Films that contain sulfur: band gap, electron affinity and ionisation energy

Here we look at 11 films that contain sulfur. For each one, HSE06 calculations in VASP 6.6.1 gave the band gap, electron affinity and ionisation energy shown in the table. The structures used here come from an earlier relaxation with PBE, a different method.

```
crystal              crystal structure                   film  band gap (eV)  electron affinity (eV)  ionisation energy (eV)
Cd3SeS2(11-20)                    P3m1                  8.5 Å          2.493                    4.02                     6.5
Ge2TeS(010)                         Cm                  8.1 Å          1.488                    3.85                     5.3
CdHgTeS(11-20)                    P3m1                  8.9 Å          1.792                    4.26                     6.0
Ge5S2O8(001)                         –  9 Å, S at the surface          2.722                    5.03                     7.8
SnPbTeS(010)                        Cm                  4.4 Å          1.808                    3.29                     5.1
MnCdS2(11-20)                      R3m                  8.2 Å          2.223                    3.64                     5.9
SnS(010)                          Pnma                  6.0 Å          1.332                    4.18                     5.5
Zn2Hg2TeSe2S(11-20)                R3m                 10.7 Å          1.589                    4.36                     5.9
Mg2TeS(10-10)                        –  7 Å, S at the surface          2.203                    3.70                     5.9
ZnS(11-20)                         R3m                  5.8 Å          3.815                    3.08                     6.9
CuInS2(110)                      I-42d                  3.9 Å          2.298                    3.73                     6.0
```

There is a clear tendency in the table. Crystals whose ionisation energy is higher usually have a band gap that is larger. Not every pair follows this. For CdHgTeS(11-20) and MnCdS2(11-20) the ionisation energy is 6.0 eV and 5.9 eV, and the band gap is 1.792 eV and 2.223 eV, so CdHgTeS(11-20) has the higher ionisation energy but the smaller band gap.